For 12 crystals of three elements, effective electron mass and band gap were computed using LDA in GPAW with local orbitals, and the results are collected below. Before these calculations, all structures had been relaxed using PBEsol. Unlike the other columns, the mean atomic mass needs no calculation, only the formula.

| crystal | electron mass (mₑ) | band gap (eV) | mean atomic mass (u) |
|---|---|---|---|
| BeHgS2 (P3m1) | 0.12 | 0.64 | 68.4 |
| MgGeS3 (R-3) | 0.52 | 0.80 | 38.6 |
| GaInP2 (Pmn2_1) | 0.07 | 0.89 | 61.6 |
| Ge3SnO8 (C2/m) | 0.20 | 0.93 | 38.7 |
| TiGeO4 (Cmmm) | 0.54 | 1.03 | 30.7 |
| ZrGeO4 (Cmmm) | 0.37 | 1.07 | 38.0 |
| HfGeO4 (Cmmm) | 0.36 | 1.31 | 52.5 |
| SiGeO4 (Cmmm) | 0.36 | 2.79 | 27.5 |
| Si3SnO8 (C2/m) | 0.38 | 3.09 | 27.6 |
| LiIO3 (P6_3) | 0.68 | 3.12 | 36.4 |
| Si2GeO6 (C2) | 0.98 | 4.75 | 25.0 |
| BPO4 (I-4) | 0.98 | 7.70 | 17.6 |

In TiGeO4 0.54 mₑ, ZrGeO4 0.37 mₑ, HfGeO4 0.36 mₑ, only one element changes, moving down its group, and each step lowers the effective electron mass. Sorting by effective electron mass puts the crystals roughly, but not strictly, in order of falling mean atomic mass. Compare MgGeS3 with SiGeO4. The effective electron mass of MgGeS3 is 0.52 mₑ, that of SiGeO4 0.36 mₑ, and yet the mean atomic mass of MgGeS3 (38.6 u) is higher than that of SiGeO4 (27.5 u). LiIO3 is a further exception: its effective electron mass of 0.68 mₑ is larger than the 0.38 mₑ of Si3SnO8, yet its mean atomic mass, 36.4 u, is higher than that of Si3SnO8 (27.6 u). The 9 crystals that contain oxygen have a mean effective electron mass of 0.54 mₑ. The others average 0.24 mₑ.